This brief covers 9 crystals that contain tungsten. Their band gaps were calculated with HSE06@PBE, run in GPAW. The geometries used were relaxed with r2SCAN+rVV10 in advance. Unlike the other columns, the mean atomic mass comes from the formula alone.

```json
[
  {"crystal": "WMo3Te8", "structure": "Pmm2", "mean atomic mass (u)": 124, "band gap (eV)": 1.1},
  {"crystal": "W4Te7Se", "structure": "Pm", "mean atomic mass (u)": 142, "band gap (eV)": 1.2},
  {"crystal": "W4TeSe3S4", "structure": "Pm", "mean atomic mass (u)": 102, "band gap (eV)": 1.4},
  {"crystal": "WMoSe4", "structure": "P-6m2", "mean atomic mass (u)": 99, "band gap (eV)": 1.4},
  {"crystal": "WMo3S8", "structure": "Pmm2", "mean atomic mass (u)": 61, "band gap (eV)": 1.4},
  {"crystal": "WMoS4", "structure": "P-6m2", "mean atomic mass (u)": 68, "band gap (eV)": 1.4},
  {"crystal": "WS2", "structure": "P6_3/mmc", "mean atomic mass (u)": 83, "band gap (eV)": 1.5},
  {"crystal": "WMoO6", "structure": "Pmn2_1", "mean atomic mass (u)": 47, "band gap (eV)": 3.0},
  {"crystal": "WMoO6", "structure": "Pm", "mean atomic mass (u)": 47, "band gap (eV)": 3.1}
]
```

The band gap and the mean atomic mass broadly run in opposite directions: crystals with a larger band gap generally have a lower mean atomic mass. WS2 and WMo3S8 run against this: WS2 has the larger band gap (1.5 eV against 1.4 eV), yet its mean atomic mass is higher, 83 u against 61 u.

Values of band gap range from 1.1 eV for WMo3Te8 to 3.1 eV for WMoO6 (Pm). The mean band gap is 1.2 eV over the 3 crystals that contain tellurium and 2.0 eV over the remainder.